**Crystals of space group C222 that contain nitrogen: volume per atom, lattice parameter c and effective hole mass**

For 6 crystals of space group C222 that contain nitrogen, the table gives the volume per atom, lattice parameter c and effective hole mass, as calculated with PBEsol in VASP 6.6.1.

```
crystal,volume per atom (Å³),c (Å),hole mass (mₑ)
Y2Sc5InN8,12.2,6.5226,0.4
Y3AlGa2In2N8,12.2,6.6387,0.8
Y3AlGa3InN8,11.7,6.6299,0.5
Al2GaN3,10.8,4.4123,0.6
Y3AlGa4N8,11.4,6.6036,0.5
Al2Ga4P3N3,15.0,4.9646,0.5
```

The lattice parameter c is largest for Y3AlGa2In2N8 (6.6387 Å) and smallest for Al2GaN3 (4.4123 Å). No clear link between lattice parameter c and effective hole mass is visible here. Of the crystals, 3 contain indium. Their mean lattice parameter c is 6.5971 Å, against 5.3268 Å for the others.